**Lattice parameter c and maximum zone-centre phonon frequency without LO shift in crystals of space group I4/mmm that contain boron**

Using PBEsol as implemented in VASP, the lattice parameter c and maximum zone-centre phonon frequency without LO shift were computed for 9 crystals of space group I4/mmm that contain boron. The table summarizes these values.

```
crystal   c (Å)  max. phonon at Γ, no LO shift (cm⁻¹)
YCo2B2     9.26                                612.16
LaNi2B2C   9.71                               1275.03
LaCo2B2   10.11                                617.58
YNi2B2C   10.30                               1288.42
LuNi2B2C  10.45                               1309.71
Sc2BC2    10.61                               1322.45
YAg2B2C   11.49                               1446.46
Li2YB2C   12.10                               1403.85
Ag2BC2    12.85                               1464.37
```

Crystals with a higher maximum zone-centre phonon frequency without LO shift tend to have a larger lattice parameter c as well, although the relation is not strict. A case that does not fit is that of LaNi2B2C and LaCo2B2. The maximum zone-centre phonon frequency without LO shift is 1275.03 cm⁻¹ for LaNi2B2C and 617.58 cm⁻¹ for LaCo2B2, and the lattice parameter c is 9.71 Å and 10.11 Å, so the crystal with the higher maximum zone-centre phonon frequency without LO shift here has the smaller lattice parameter c. The maximum zone-centre phonon frequency without LO shift ranges from 612.16 cm⁻¹ for YCo2B2 to 1464.37 cm⁻¹ for Ag2BC2.